## Results for point defects in crystals that contain aluminium: maximum shift of a host atom and defect formation energy

For 6 point defects in crystals that contain aluminium, maximum shift of a host atom and defect formation energy were calculated with PBEsol using the unnamed code. The results are given below.

<table>
<tr><th>crystal</th><th>crystal structure</th><th>defect</th><th>max. shift of a host atom (Å)</th><th>defect formation energy (eV)</th></tr>
<tr><td>Al2GaAs2P</td><td>Cm</td><td>Cu interstitial, cell of 37 atoms</td><td>0.093</td><td>1.767</td></tr>
<tr><td>Al3CoRhRu</td><td>Amm2</td><td>Rh vacancy, cell of 23 atoms</td><td>0.085</td><td>2.545</td></tr>
<tr><td>Al</td><td>fcc</td><td>Al interstitial, cell of 37 atoms</td><td>1.153</td><td>3.112</td></tr>
<tr><td>Al2GaB2As5</td><td>Imm2</td><td>As-on-Al antisite (site 2 of 2), cell of 50 atoms</td><td>0.140</td><td>2.220</td></tr>
<tr><td>Al3CuRu2</td><td>P4/mmm</td><td>O interstitial, cell of 25 atoms</td><td>0.201</td><td>-2.014</td></tr>
<tr><td>Cs2AlAgCl6</td><td>Fm-3m</td><td>Ag vacancy, cell of 39 atoms</td><td>0.102</td><td>0.803</td></tr>
</table>

The highest defect formation energy in the table belongs to the Al interstitial in Al (3.112 eV), the lowest to the O interstitial in Al3CuRu2 (-2.014 eV). No clear relation between maximum shift of a host atom and defect formation energy is seen in this table.